## Maximum atomic spin moment and maximum gap near the Fermi level of point defects in crystals that contain oxygen

All values in the following table come from PBE calculations in VASP 6.6.1 and give the maximum atomic spin moment and maximum gap near the Fermi level of 13 point defects in crystals that contain oxygen.

```
crystal     crystal structure                                                                      defect  max. spin moment of an atom (μB)  max. gap near the Fermi level (eV)
NiSbO3                     R3                                                  Cl-doped, cell of 40 atoms                              1.45                                 0.4
Li2MgMn3O8               R-3m                                            H interstitial, cell of 29 atoms                              2.70                                 0.8
SiGeO4                     Cc                                                                    16.7% Al                              0.24                                 3.9
YTaO4                    P2_1                                            Y interstitial, cell of 25 atoms                              0.34                                 2.0
GeO2                   P3_221                                                                    11.1% In                              0.22                                 2.7
VAlO4                   I-4m2                                                  Zn-doped, cell of 30 atoms                              0.14                                 0.7
Ni3TeO6                    R3                                                  Fe-doped, cell of 40 atoms                              3.68                                 0.3
MgZnO2                   Pmmn                                                                    12.5% Na                              0.08                                 1.9
VInO4                    P2/c                                                 V vacancy, cell of 23 atoms                              0.75                                 0.8
LiTaO3                    R-3                                                Li vacancy, cell of 39 atoms                              0.06                                 4.4
CeO2                 fluorite                                                  Cl-doped, cell of 24 atoms                              0.15                                 1.8
MnO                      R-3m  O interstitial, +4.5% biaxial strain in the (0001) plane, cell of 33 atoms                              4.29                                 0.5
AlInO3                    R32                                                                    12.5% Cd                              0.11                                 2.0
```

Sorting the table by maximum atomic spin moment shows the maximum gap near the Fermi level mostly falling, so crystals with a larger maximum atomic spin moment usually have a smaller maximum gap near the Fermi level. SiGeO4 with 16.7% Al and MgZnO2 with 12.5% Na break the pattern: SiGeO4 with 16.7% Al has the larger maximum atomic spin moment of the two (0.24 μB versus 0.08 μB), and still its maximum gap near the Fermi level (3.9 eV) is larger than that of MgZnO2 with 12.5% Na (1.9 eV).